Band gap, elastic constant C33, minimum optical phonon frequency and elastic constant C12 for a set of crystals that contain oxygen

The table below lists the band gap, elastic constant C33, minimum optical phonon frequency and elastic constant C12 of 9 crystals that contain oxygen, calculated with PBEsol in the unnamed plane-wave code.

```
crystal    structure  band gap (eV)  C33 (GPa)  min. optical phonon at Γ (cm⁻¹)  C12 (GPa)
Sc2O3           R-3c            4.2        254                              204        161
GaInO3           R-3            1.7        273                              131        160
YV2InO8          I-4            2.0        203                              131        137
Cu2GeSnO6         R3            0.0        269                              127        170
SrZnSn2O6         R3            1.7        145                              121        125
ScInCu2O4      P-3m1            0.7        367                               43         75
Ga2AgAuO4      P-6m2            0.0        445                               43         97
Hf2SnPbO6     P4/mmm            2.0        348                             -157         91
LiNbO3          R-3c            2.6        268                             -201         71
```

In most cases, a crystal with a higher minimum optical phonon frequency also has a higher elastic constant C12. Comparing GaInO3 with Cu2GeSnO6 gives a counterexample. The minimum optical phonon frequency is higher for GaInO3 (131 cm⁻¹ against 127 cm⁻¹), while the elastic constant C12 is lower (160 GPa against 170 GPa). In the table of phonon frequencies, a negative entry stands for an imaginary frequency, and any such entry means the structure is not stable as given.